## Maximum zone-centre phonon frequency without LO shift and estimated Vickers hardness for crystals of space group I-4m2

Given below: maximum zone-centre phonon frequency without LO shift and estimated Vickers hardness of 15 crystals of space group I-4m2. All values were calculated with PBEsol, using VASP.

| crystal | max. phonon at Γ, no LO shift (cm⁻¹) | estimated Vickers hardness (GPa) |
|---|---|---|
| AlGa2As3 | 372.55 | 6.32 |
| AlGa4P5 | 455.38 | 7.77 |
| SiGe | 470.53 | 8.50 |
| Ge5C | 510.15 | 8.17 |
| AlGa4Sb5 | 329.65 | 4.64 |
| In3SbP2 | 298.77 | 3.95 |
| AlIn4P5 | 405.58 | 5.23 |
| Si5Sn | 474.99 | 7.60 |
| Ga2InB2As5 | 580.33 | 7.66 |
| AlGa2As2N | 455.94 | 6.97 |
| AlIn2SbAs2 | 323.50 | 3.95 |
| AlGa2AsP2 | 429.53 | 7.13 |
| AlIn2As3 | 342.02 | 4.53 |
| In2BAsP2 | 574.54 | 4.88 |
| Ga3SbP2 | 343.24 | 6.43 |

The estimated Vickers hardness tends to be higher where the maximum zone-centre phonon frequency without LO shift is higher. An exception: the maximum zone-centre phonon frequency without LO shift of In2BAsP2 is higher than that of AlGa4P5 (574.54 cm⁻¹ against 455.38 cm⁻¹), but its estimated Vickers hardness is lower (4.88 GPa against 7.77 GPa). Range of the maximum zone-centre phonon frequency without LO shift: from 298.77 cm⁻¹ for In3SbP2 to 580.33 cm⁻¹ for Ga2InB2As5.